### Defect formation energy, maximum shift of a host atom and outward shift of the neighbours across a set of point defects in crystals that contain gallium

MACE 0.3.16 was used with MACE-MPA-0 to calculate defect formation energy, maximum shift of a host atom and outward shift of the neighbours. The calculations cover 10 point defects in crystals that contain gallium. The table below gives the results.

| crystal | crystal structure | defect | defect formation energy (eV) | max. shift of a host atom (Å) | mean outward shift of neighbours (Å) |
|---|---|---|---|---|---|
| Al3Ga3Bi2As4 | Cm | Ga-on-As antisite (site 2 of 2), cell of 48 atoms | 1.15 | 0.115 | 0.0 |
| Nb2GaC | P6_3/mmc | Nb vacancy, cell of 31 atoms | 3.67 | 0.077 | 0.0 |
| AlGaAsP | Pmm2 | Ga-on-As antisite, cell of 32 atoms | 1.72 | 0.055 | 0.0 |
| Ga2AsP | R3m | Ga-on-P antisite (site 1 of 2), cell of 32 atoms | 1.47 | 0.117 | 0.0 |
| AlGaIn2O6 | Cm | O vacancy (next to 2 Al and 1 In), cell of 29 atoms | 3.89 | 0.464 | 0.0 |
| Al2Ga2InN5 | R3m | Ga vacancy (site 2 of 2), cell of 29 atoms | 6.69 | 0.269 | 0.2 |
| AlGa5As6 | R3 | Ga-on-Al antisite, cell of 48 atoms | 0.28 | 0.013 | 0.0 |
| Al2GaIn3N6 | Cm | In vacancy (site 1 of 3), cell of 35 atoms | 5.17 | 0.232 | 0.0 |
| MgZnGa4O8 | F-43m | Ga vacancy, cell of 27 atoms | 8.98 | 0.268 | 0.2 |
| AlGa4Sb5 | R3m | Al-on-Ga antisite (site 4 of 4), cell of 30 atoms | -0.03 | 0.005 | 0.0 |

In this table, a higher defect formation energy tends to go with a larger maximum shift of a host atom. The tendency has exceptions. The Nb vacancy in Nb2GaC and the Ga-on-P antisite in Ga2AsP are an example of an exception. Although the defect formation energy of the Nb vacancy in Nb2GaC is higher, at 3.67 eV against 1.47 eV, its maximum shift of a host atom is smaller, at 0.077 Å against 0.117 Å. Consider the 3 crystals that contain indium. Their maximum shift of a host atom averages 0.322 Å. The remaining crystals average 0.093 Å.

The defects are neutral. Their energies refer to atoms exchanged with the pure elements.